Survey of bulk modulus, mean nearest-neighbour distance and shear modulus across crystals of space group Pm

The table below lists the bulk modulus, mean nearest-neighbour distance and shear modulus of 12 crystals of space group Pm, calculated with PBE in the unnamed code.

```
crystal,bulk modulus (GPa),mean nearest-neighbour distance (Å),shear modulus (GPa)
Sb4Te4SeS,13,2.83,8.8
ZrAsPS6,17,2.15,9.2
Mg2ZnCdTe4,36,2.76,14.0
MgZnCd2S3O,45,2.25,16.0
Mg2ZnCdSe4,47,2.55,17.2
ZnCd3Se3S,49,2.53,18.0
Mg2ZnCdS4,57,2.42,20.9
Al2Ga2SbAs3,59,2.51,36.8
HfGe5N8,152,1.87,53.9
Ni2Ru2Si2GeSn,156,2.41,76.0
Si4GeSnC2,105,2.06,76.4
NiRuSiGe,175,2.38,96.7
```

Crystals with a higher bulk modulus tend to have a higher shear modulus as well, although the trend is not without exceptions. One departure from the trend concerns HfGe5N8 and Si4GeSnC2. With 152 GPa against 105 GPa, HfGe5N8 has the higher bulk modulus, but its shear modulus (53.9 GPa) is lower than that of Si4GeSnC2 (76.4 GPa). Along the series Mg2ZnCdS4 20.9 GPa, Mg2ZnCdSe4 17.2 GPa, Mg2ZnCdTe4 14.0 GPa, in which one element moves down a group of the periodic table, the shear modulus falls at each step. The shear modulus ranges from 8.8 GPa for Sb4Te4SeS to 96.7 GPa for NiRuSiGe.